## Comparing mean nearest-neighbour distance and density in crystals that contain arsenic

The table below collects the mean nearest-neighbour distance and density for 11 crystals that contain arsenic, computed with MS-B86bl in VASP 6.6.1. Mean atomic mass is different: there is no calculation behind it, just the chemical formula.

<table>
<tr><th>crystal</th><th>mean nearest-neighbour distance (Å)</th><th>density (g/cm³)</th><th>mean atomic mass (u)</th></tr>
<tr><td>MgAuAs (P6_3mc)</td><td>2.6993</td><td>8.50</td><td>98.73</td></tr>
<tr><td>InAs (NiAs type)</td><td>2.8625</td><td>6.72</td><td>94.87</td></tr>
<tr><td>InAs (zinc blende)</td><td>2.6636</td><td>5.41</td><td>94.87</td></tr>
<tr><td>GaAs (rock salt)</td><td>2.6553</td><td>6.41</td><td>72.32</td></tr>
<tr><td>GaAs (zinc blende)</td><td>2.4806</td><td>5.11</td><td>72.32</td></tr>
<tr><td>ZnSiAs2 (I-42d)</td><td>2.3992</td><td>4.64</td><td>60.83</td></tr>
<tr><td>Ga2AsN (P-4m2)</td><td>2.1475</td><td>5.69</td><td>57.09</td></tr>
<tr><td>CaSiAs2 (I-42d)</td><td>2.5145</td><td>3.64</td><td>54.50</td></tr>
<tr><td>MgSiAs2 (I-42d)</td><td>2.4405</td><td>3.51</td><td>50.56</td></tr>
<tr><td>B2AsP (Cm)</td><td>1.9938</td><td>4.14</td><td>31.88</td></tr>
<tr><td>B4AsP3 (Cm)</td><td>1.9761</td><td>3.57</td><td>26.39</td></tr>
</table>

Nothing in the table has a mean nearest-neighbour distance above that of InAs (NiAs type), 2.8625 Å, or below that of B4AsP3, 1.9761 Å. Most of the time, the crystal with the larger mean nearest-neighbour distance is also the one with the higher mean atomic mass.

Not every pair fits. With 2.5145 Å, CaSiAs2 has a larger mean nearest-neighbour distance than ZnSiAs2 (2.3992 Å), and still its mean atomic mass of 54.50 u is lower than that of ZnSiAs2, 60.83 u. A further pair goes against the trend. Comparing MgSiAs2 with Ga2AsN, the mean nearest-neighbour distance is 2.4405 Å against 2.1475 Å, so MgSiAs2 has the larger mean nearest-neighbour distance, while its mean atomic mass comes out lower: 50.56 u against 57.09 u.